Computed effective electron masses of selected crystals that contain bromine

The calculations used PBE as implemented in Quantum ESPRESSO. They were carried out for 7 crystals that contain bromine. The table gives the resulting effective electron masses. The column of mean atomic mass was not calculated. It is derived from each formula.

| crystal | electron mass (mₑ) | mean atomic mass (u) |
|---|---|---|
| Rb4Br3Cl (Pm-3m) | 0.40 | 77.1 |
| Li4H3BrO3 (P2_1/m) | 0.55 | 14.4 |
| K2GeBr6 (Fm-3m) | 0.33 | 70.0 |
| Li4BrCl3 (R-3m) | 0.45 | 26.8 |
| K6IBrO2 (P4/mmm) | 0.34 | 47.3 |
| CsTlBrF (P4mm) | 0.46 | 109.0 |
| Rb2BrCl (P4mm) | 0.35 | 71.6 |

A crystal's mean atomic mass gives no clear hint of its effective electron mass in this set. The largest effective electron mass in the table belongs to Li4H3BrO3, with 0.55 mₑ. The smallest belongs to K2GeBr6, with 0.33 mₑ.